Listed here are 18 crystals of space group P4mm and their elastic constant C11 and bulk modulus, each value calculated by SevenNet with SevenNet-l3i5.

| crystal | C11 (GPa) | bulk modulus (GPa) |
|---|---|---|
| CsRbClF | 24.7 | 12.26 |
| Mg2ZnGeO4 | 202.5 | 40.49 |
| Ba2CoNiSe4 | 78.7 | 47.23 |
| Mn2Cu2BiAs | 93.0 | 52.93 |
| LaYCu2Sb4 | 103.0 | 65.01 |
| LaCeTa2Te2 | 98.4 | 67.59 |
| Ti2Ga2GeSn | 92.0 | 84.40 |
| CrFeCu2Sb2 | 117.2 | 98.32 |
| ScNbFeRu | 242.5 | 149.42 |
| Co2PdPt | 319.8 | 175.99 |
| TiVMnFe | 273.3 | 188.26 |
| CoNiCu2 | 314.0 | 199.49 |
| AlGaFePd | 262.1 | 205.17 |
| Fe2Co3Pt3 | 317.0 | 221.30 |
| CoNiPtRu3 | 385.6 | 232.65 |
| RuWSi3Ge | 262.6 | 234.65 |
| ZrHf2TiN4 | 418.4 | 260.45 |
| MnFeNi3Pt3 | 367.2 | 267.52 |

The highest elastic constant C11 belongs to ZrHf2TiN4 (418.4 GPa), the lowest elastic constant C11 to CsRbClF (24.7 GPa). Bulk modulus tends to be higher where elastic constant C11 is higher.

Mg2ZnGeO4 and Ti2Ga2GeSn go against this: Mg2ZnGeO4 has the higher elastic constant C11 (202.5 GPa against 92.0 GPa) but the lower bulk modulus (40.49 GPa against 84.40 GPa). The same holds for Co2PdPt and RuWSi3Ge, with 319.8 GPa and 262.6 GPa for elastic constant C11, and 175.99 GPa and 234.65 GPa for bulk modulus. So Co2PdPt combines the higher elastic constant C11 with the lower bulk modulus. For the 4 crystals that contain platinum, mean elastic constant C11 is 347.4 GPa. For all others it is 184.5 GPa.